In SIESTA 5.4.2, with PBE, the formation energies were calculated for 7 crystals that contain germanium, and the table reports the results. From the formula alone follows the mean atomic mass, which is therefore not a calculated quantity.

```
crystal,structure,mean atomic mass (u),formation energy (eV/atom)
GeSnC14,Amm2,22.5,0.8565
Ge3Se2S,Immm,68.0,-0.2607
Si4GeSn2C5,P3m1,40.2,0.4279
GeSn2N4,Pm,52.3,0.2326
Ni3PtGe4,Pm,82.7,-0.2930
Ni3GeS4O,P-6m2,43.7,-0.1931
Ni3Si2Ge,Pmmn,50.8,-0.3390
```

At 0.8565 eV/atom, the formation energy of GeSnC14 is the highest in the set. That of Ni3Si2Ge, -0.3390 eV/atom, is the lowest. Taken over the whole table, a lower formation energy is mostly found together with a higher mean atomic mass. An exception is Ge3Se2S against Ni3Si2Ge: Ge3Se2S has the higher mean atomic mass of the two (68.0 u against 50.8 u), yet its formation energy of -0.2607 eV/atom is higher than that of Ni3Si2Ge (-0.3390 eV/atom). Of the entries, 3 contain tin, and their mean formation energy is 0.5057 eV/atom, compared with -0.2714 eV/atom for the remaining crystals.